Calculated volume per atom and maximum zone-centre phonon frequency without LO shift are given here for 8 crystals of space group Amm2. The method is SevenNet-0, and the program is SevenNet 0.13.0.

| crystal | volume per atom (Å³) | max. phonon at Γ, no LO shift (cm⁻¹) |
|---|---|---|
| MgZnSi4O10 | 9.79 | 883.66 |
| Ga3InN4 | 12.77 | 655.55 |
| IrMoO5 | 13.74 | 750.20 |
| BaCaZr2O6 | 15.05 | 751.24 |
| Hf3CoNiSi3 | 15.28 | 389.97 |
| Nb3CoPd2Ge3 | 15.65 | 239.87 |
| Ga3InP4 | 22.21 | 344.46 |
| Ga3InAs4 | 25.23 | 217.99 |

The maximum zone-centre phonon frequency without LO shift is highest for MgZnSi4O10 (883.66 cm⁻¹). It is lowest for Ga3InAs4 (217.99 cm⁻¹). The table shows a tendency. As the maximum zone-centre phonon frequency without LO shift grows, the volume per atom mostly falls. The tendency fails for BaCaZr2O6 and Ga3InN4. The maximum zone-centre phonon frequency without LO shift is 751.24 cm⁻¹ for BaCaZr2O6 and 655.55 cm⁻¹ for Ga3InN4. The volume per atom is 15.05 Å³ for BaCaZr2O6 and 12.77 Å³ for Ga3InN4, so that of BaCaZr2O6 is larger. In the series Ga3InN4 655.55 cm⁻¹, Ga3InP4 344.46 cm⁻¹, Ga3InAs4 217.99 cm⁻¹, one element moves down a group. The maximum zone-centre phonon frequency without LO shift drops with every step. The mean maximum zone-centre phonon frequency without LO shift is 795.03 cm⁻¹ for crystals that contain oxygen. There are 3 of them. The remaining crystals average 369.57 cm⁻¹.